# Density of states near the Fermi level and maximum atomic spin moment of crystals that contain tin

The table below gives density of states near the Fermi level and maximum atomic spin moment for 8 crystals that contain tin. All values were obtained from LDA calculations carried out in GPAW 26.7.0. Prior to these calculations, the structures were relaxed with PBEsol.

\begin{tabular}{lrrr}
\hline
crystal & structure & DOS within 0.2 eV of the Fermi level (states/eV per atom) & max. spin moment of an atom (μB) \\
\hline
GaCuSn2O6 & Pmm2 & 0.17 & 0.1 \\
InCuSn2O6 & Pmm2 & 0.22 & 0.2 \\
CuSnO3 & R-3 & 0.55 & 0.6 \\
ZnCu2SnO4 & P-3m1 & 0.57 & 0.0 \\
FeSn2 & I4/mcm & 0.60 & 1.4 \\
In2CoAu4Sn & Pmm2 & 0.84 & 1.7 \\
VNi2Sn & Heusler & 1.12 & 0.5 \\
GaFe4Os2Sn & Amm2 & 1.15 & 2.0 \\
\hline
\end{tabular}

The largest maximum atomic spin moment in the table belongs to GaFe4Os2Sn (2.0 μB), and the smallest to ZnCu2SnO4 (0.0 μB). The maximum atomic spin moment and the density of states near the Fermi level broadly rise together: a larger maximum atomic spin moment usually goes with a higher density of states near the Fermi level. Compared with ZnCu2SnO4, InCuSn2O6 has a larger maximum atomic spin moment (0.2 μB versus 0.0 μB) but a density of states near the Fermi level that is lower (0.22 states/eV per atom versus 0.57 states/eV per atom), contrary to the general tendency. FeSn2 and VNi2Sn also depart from the trend. Although FeSn2 has the larger maximum atomic spin moment of the two, 1.4 μB compared with 0.5 μB, its density of states near the Fermi level is lower, 0.60 states/eV per atom against 1.12 states/eV per atom. The 4 crystals that contain oxygen have a mean maximum atomic spin moment of 0.2 μB, the others one of 1.4 μB.